# Crystals of space group C2/m: calculated density of states near the Fermi level and maximum atomic spin moment

Using SIESTA 5.4.2 with PBE, the density of states near the Fermi level and maximum atomic spin moment were calculated for 15 crystals of space group C2/m, and the table below presents them side by side. The mean atomic mass requires no calculation of the crystal at all, since it follows from the formula.

```
crystal     DOS within 0.2 eV of the Fermi level (states/eV per atom)  mean atomic mass (u)  max. spin moment of an atom (μB)
Ni3Pt                                                             1.6                  92.8                             0.719
Ni4Pt3                                                            1.6                 117.1                             0.771
CoAu2Rh                                                           1.3                 138.9                             1.982
CoNi2Pt                                                           1.3                  92.8                             1.785
FeNi3                                                             1.2                  58.0                             2.803
FePt3                                                             1.1                 160.3                             3.225
Fe4NiPtIr2                                                        1.0                 107.7                             2.723
FeCo3                                                             0.9                  58.2                             2.633
FePd3                                                             0.9                  93.8                             3.313
Fe5CoNi4                                                          0.8                  57.3                             2.637
Fe4NiPd2Pt                                                        0.7                  86.2                             2.902
Al3Co2Cu                                                          0.6                  43.7                             0.597
Nb4VN5                                                            0.6                  49.3                             0.884
Mg2Cu3O5                                                          0.5                  31.9                             0.002
FeCo2S4                                                           0.4                  43.1                             1.776
```

On the whole, the mean atomic mass and the density of states near the Fermi level rise together: where the mean atomic mass is higher, the density of states near the Fermi level is mostly higher too, with some exceptions. Compare FePt3 with Ni3Pt: FePt3 has the higher mean atomic mass, 160.3 u against 92.8 u, while its density of states near the Fermi level of 1.1 states/eV per atom is lower than the 1.6 states/eV per atom of Ni3Pt.